### Calculated distance to the site's neighbours and change in volume per atom in point defects in crystals that contain phosphorus

Each row holds one of 9 point defects in crystals that contain phosphorus. The columns give distance to the site's neighbours and change in volume per atom. The values come from calculations with PBEsol in VASP.

| crystal | crystal structure | defect | mean distance to neighbours (Å) | change in volume (%) |
|---|---|---|---|---|
| Ga3SbAsP | Imm2 | 16.7% Pb | 2.79 | 6.612 |
| GaIn2P3 | P3m1 | 16.7% Ge | 2.65 | 1.720 |
| Al2SbP | Pmm2 | Cd-doped, cell of 24 atoms | 2.59 | 0.996 |
| Al3Ga4As6P | R3m | 8.33% Ge | 2.48 | 0.422 |
| AlInAsP | P3m1 | 11.1% Se, +1% biaxial strain in the (0001) plane | 2.64 | 0.376 |
| TaNb3P4 | C2 | Ti-doped, cell of 32 atoms | 2.50 | -0.202 |
| TaNbP2 | Pmm2 | 12.5% S | 2.52 | -0.436 |
| In2AsP | R3m | 6.25% Si | 2.43 | -0.982 |
| In3AsP2 | P3m1 | 8.33% Zn | 2.41 | -2.312 |

The distance to the site's neighbours is largest for Ga3SbAsP with 16.7% Pb (2.79 Å). It is smallest for In3AsP2 with 8.33% Zn (2.41 Å). The table shows a tendency. As the change in volume per atom grows, the distance to the site's neighbours mostly grows as well. One exception is Al3Ga4As6P with 8.33% Ge. Its change in volume per atom of 0.422 % exceeds the -0.436 % of TaNbP2 with 12.5% S. Its distance to the site's neighbours, 2.48 Å, is nevertheless smaller than the 2.52 Å of TaNbP2 with 12.5% S.